The table below lists the density and mean nearest-neighbour distance of 8 crystals of three elements, as they were calculated with SevenNet-l3i5 in SevenNet 0.13.0. Unlike the other columns, the mean atomic mass was not calculated but taken from the chemical formula.

```
crystal   structure  density (g/cm³)  mean atomic mass (u)  mean nearest-neighbour distance (Å)
EuCd2As2      P-3m1              6.8                   105                                2.835
Ta2Al3Ni   P6_3/mmc              9.4                    84                                2.592
Ta2Co9Mo       R-3m             11.5                    82                                2.486
HfTiN2       P4/mmm              9.8                    64                                2.201
Ga4AsP3        Pmm2              4.3                    56                                2.390
Mn2ZnS4      spinel              4.3                    43                                2.333
Si8Ge3C5         Pm              3.7                    31                                1.925
CaSeO4       I4_1/a              3.9                    31                                1.810
```

In most cases, a crystal with a higher mean atomic mass than another also had a larger mean nearest-neighbour distance. An exception was found in HfTiN2 and Ga4AsP3. Although the mean atomic mass was higher for HfTiN2 (64 u) than for Ga4AsP3 (56 u), the mean nearest-neighbour distance of HfTiN2 was smaller: 2.201 Å against 2.390 Å. The largest mean nearest-neighbour distance in the table was that of EuCd2As2, 2.835 Å, and the smallest was that of CaSeO4, 1.810 Å.